Results for crystals of space group I4mm: mean nearest-neighbour distance, density and formation energy

The table lists mean nearest-neighbour distance, density and formation energy for 12 crystals of space group I4mm. We compute all values with r2SCAN in VASP.

\begin{tabular}{lrrr}
\hline
crystal & mean nearest-neighbour distance (Å) & density (g/cm³) & formation energy (eV/atom) \\
\hline
Cs2SiCl5F & 2.4116 & 3.098 & -2.06 \\
Ba4Ti3SnS12 & 2.5380 & 4.232 & -1.71 \\
ZrWO5 & 1.8731 & 4.297 & -2.74 \\
BaCa3Nb2Al2O12 & 2.0578 & 4.817 & -3.24 \\
WSnO5 & 1.8595 & 4.871 & -1.86 \\
SrCrInO4 & 2.0241 & 6.095 & -2.24 \\
Nb2AlCN2 & 2.1000 & 6.811 & -1.00 \\
LaGa3Rh & 2.6174 & 7.579 & -0.78 \\
Nb3MoCN2 & 2.1386 & 8.280 & -0.77 \\
Ni6SbTe2 & 2.5259 & 8.877 & -0.15 \\
VW2Si3Ge3 & 2.5911 & 9.501 & -0.12 \\
Nb2WCN2 & 2.1214 & 10.409 & -0.60 \\
\hline
\end{tabular}

For the formation energy, VW2Si3Ge3 leads the table with -0.12 eV/atom, and BaCa3Nb2Al2O12 comes last with -3.24 eV/atom. The table shows the density mostly following the formation energy: higher formation energy, higher density. Not every pair follows the pattern. For Cs2SiCl5F and BaCa3Nb2Al2O12, the formation energies are -2.06 eV/atom and -3.24 eV/atom, so Cs2SiCl5F has the higher formation energy, yet the densities are 3.098 g/cm³ and 4.817 g/cm³, and the density of Cs2SiCl5F is the lower one. The comparison of Ba4Ti3SnS12 with SrCrInO4 yields a further exception. Here Ba4Ti3SnS12 shows the higher formation energy, -1.71 eV/atom against -2.24 eV/atom for SrCrInO4, and still its density is lower, namely 4.232 g/cm³ rather than 6.095 g/cm³. Among these crystals, 4 contain oxygen. Their formation energy averages -2.52 eV/atom, while the rest average -0.90 eV/atom.